For 15 crystals that contain indium we list here the effective electron mass and density, which were obtained from calculations with LAK, carried out in VASP.

```
crystal     structure  electron mass (mₑ)  density (g/cm³)
TaInO4           P2/c                1.10             8.03
NbIn2SbO8          P2                0.40             6.36
La2ScInO6       Fm-3m                0.74             6.26
Y6ScInN8         R-3m                0.38             5.82
NbVIn2O8           P2                2.45             5.80
ScInO3           P3m1                0.37             5.69
AlInO3       P6_3/mmc                0.30             5.69
ScZnInO4          R3m                0.29             5.26
Ga2InB2As5      I-4m2                0.10             5.21
AlGa2InSb4       Pmm2                0.02             4.93
Sc2AlInO6          R3                0.50             4.78
GaInAsP         P-4m2                0.07             4.77
AlGaInAs3        P3m1                0.07             4.69
Ga2In3P5        I-4m2                0.12             4.36
GaInP2          P-4m2                0.12             4.31
```

- The densities range from 4.31 g/cm³ for GaInP2 up to 8.03 g/cm³ for TaInO4.
- Comparing the density with the effective electron mass, one finds that the two mostly rise together, a higher density going with a larger effective electron mass in most of the table.
- The tendency does not hold everywhere. Compared with GaInP2, AlGa2InSb4 has the higher density (4.93 g/cm³ against 4.31 g/cm³) but an effective electron mass that is smaller, 0.02 mₑ against 0.12 mₑ.
- AlInO3 and Sc2AlInO6 form another such case. The density of AlInO3 (5.69 g/cm³) is higher than that of Sc2AlInO6 (4.78 g/cm³), and still the effective electron mass of AlInO3 is smaller, at 0.30 mₑ compared with 0.50 mₑ.
- Averaged over the 6 crystals that contain gallium, the density comes to 4.71 g/cm³, compared with 5.97 g/cm³ for the remainder.

The calculations leave open whether all of the crystals considered can be made, and a number of them exist only on paper.